## Computed volume per atom, density and formation energy for crystals of space group P-3m1

Listed below are 12 crystals of space group P-3m1 together with their volume per atom, density and formation energy. These quantities were computed at the PET-OMat-S level, and UPET was used for all calculations.

| crystal | volume per atom (Å³) | density (g/cm³) | formation energy (eV/atom) |
|---|---|---|---|
| Ba2MgS3 | 27.8 | 3.933 | -1.74 |
| ZrTa2C3 | 11.8 | 11.511 | -0.77 |
| ZrNbC2 | 12.2 | 7.088 | -0.73 |
| CoNi2Si6 | 13.1 | 4.874 | -0.41 |
| SrMg2FeH8 | 9.6 | 2.873 | -0.40 |
| Fe3Co4Ni2Si3 | 11.1 | 7.533 | -0.33 |
| Al2CuRu3 | 13.3 | 8.732 | -0.27 |
| Al2GaP3 | 16.6 | 3.614 | -0.23 |
| MnFe2Ni9 | 11.1 | 8.659 | -0.10 |
| MnCuTe2 | 21.9 | 7.097 | -0.09 |
| Rb2PdC2 | 27.4 | 3.659 | -0.03 |
| NiRu2 | 13.0 | 11.105 | 0.15 |

The lowest density is obtained for SrMg2FeH8, with 2.873 g/cm³, and the highest for ZrTa2C3, with 11.511 g/cm³. When the volume per atom is compared with the density, no clear pattern emerges.

Here the density is calculated by dividing the mean atomic mass in u by the volume per atom in Å³ and multiplying the result by 1.6605, which gives the value in g/cm³. A similar density does not imply a similar volume per atom, as shown by ZrNbC2 (7.088 g/cm³, 12.2 Å³) and MnCuTe2 (7.097 g/cm³, 21.9 Å³).